# Crystals of the CsCl type compared by density of states near the Fermi level, lattice parameter a and density

GPAW calculations at the rSCAN level gave the density of states near the Fermi level, lattice parameter a and density of 7 crystals of the CsCl type shown in the table.

```
crystal  DOS within 0.2 eV of the Fermi level (states/eV per atom)   a (Å)  density (g/cm³)
LaMg                                                           1.0  3.9817              4.3
MnSi                                                           0.9  2.7763              6.4
VMo                                                            0.7  3.0567              8.5
TaMo                                                           0.6  3.2154             13.8
NbMo                                                           0.6  3.2145              9.4
AlNi                                                           0.4  2.8640              6.1
CdPd                                                           0.4  3.2374             10.7
```

Of all crystals in the table, LaMg has the largest lattice parameter a, at 3.9817 Å. MnSi has the smallest, at 2.7763 Å. A clear trend of the lattice parameter a with the density is not found for these crystals. The lattice parameter a increases steadily along VMo 3.0567 Å, NbMo 3.2145 Å, TaMo 3.2154 Å, in which a single element is replaced by the heavier members of its group.